### Calculated c-axis Drude plasma energy and phonon-limited resistivity at 300 K of crystals of space group P4/mmm

We compute the c-axis Drude plasma energy and phonon-limited resistivity at 300 K of 19 crystals of space group P4/mmm with r2SCAN, using the unnamed plane-wave code, and collect the results in the table below. We obtain the mean atomic mass from the chemical formula, not from the calculations.

| crystal | c-axis Drude plasma energy (eV) | resistivity from phonons at 300 K (μΩ cm) | mean atomic mass (u) |
|---|---|---|---|
| Ti3AlCu2 | 3.36 | 33.4 | 49.61 |
| Al3Ni2Ru | 3.74 | 9.0 | 49.90 |
| TiAl2Rh | 4.12 | 23.0 | 51.19 |
| TiAl2Pt | 4.31 | 22.0 | 74.23 |
| Al3NiRh2 | 4.36 | 9.9 | 57.58 |
| ZrTaGe2 | 4.78 | 50.3 | 104.36 |
| TiTaAl2 | 5.17 | 14.4 | 70.70 |
| CuW | 5.47 | 15.4 | 123.69 |
| In2Ir | 5.66 | 9.9 | 140.62 |
| Pt3Ru | 5.99 | 10.6 | 171.58 |
| TiTaC2 | 6.44 | 15.3 | 63.21 |
| Al3NiCu2 | 6.46 | 7.0 | 44.46 |
| In4NiAu | 6.68 | 6.6 | 119.16 |
| In4NiCu | 7.24 | 5.3 | 96.92 |
| AlGaRu2 | 7.37 | 8.7 | 74.71 |
| NbMo3 | 7.58 | 4.6 | 95.19 |
| WMo2 | 7.61 | 6.4 | 125.25 |
| NbVMo2 | 8.02 | 5.4 | 83.94 |
| ZrHfN2 | 9.11 | 15.1 | 74.43 |

- The phonon-limited resistivity at 300 K and the c-axis Drude plasma energy run in opposite directions: where the phonon-limited resistivity at 300 K is higher, the c-axis Drude plasma energy is usually lower.
- One exception is ZrHfN2: its phonon-limited resistivity at 300 K is higher than that of Al3NiCu2 (15.1 μΩ cm against 7.0 μΩ cm), yet its c-axis Drude plasma energy is higher (9.11 eV against 6.46 eV).
- The highest c-axis Drude plasma energy belongs to ZrHfN2 (9.11 eV) and the lowest c-axis Drude plasma energy to Ti3AlCu2 (3.36 eV).